Table of density of states near the Fermi level, lattice parameter c and Fermi velocity for crystals of the WC type

Listed below are 8 crystals of the WC type with their density of states near the Fermi level, lattice parameter c and Fermi velocity. All values were computed with PBEsol using SIESTA.

```
crystal	DOS within 0.2 eV of the Fermi level (states/eV per atom)	c (Å)	mean Fermi velocity (×10⁵ m/s)
WGe	0.286	3.600	5.008
InNi	0.579	3.944	5.135
PtMo	0.757	4.494	5.688
WN	0.499	2.888	7.244
LiPd	0.310	4.142	7.642
GeTe	0.400	3.913	7.987
InP	0.477	3.416	8.827
InCu	0.296	4.135	10.420
```

Sorting by lattice parameter c gives no consistent order in density of states near the Fermi level. Of all entries, PtMo has the largest lattice parameter c, at 4.494 Å. WN has the smallest, at 2.888 Å.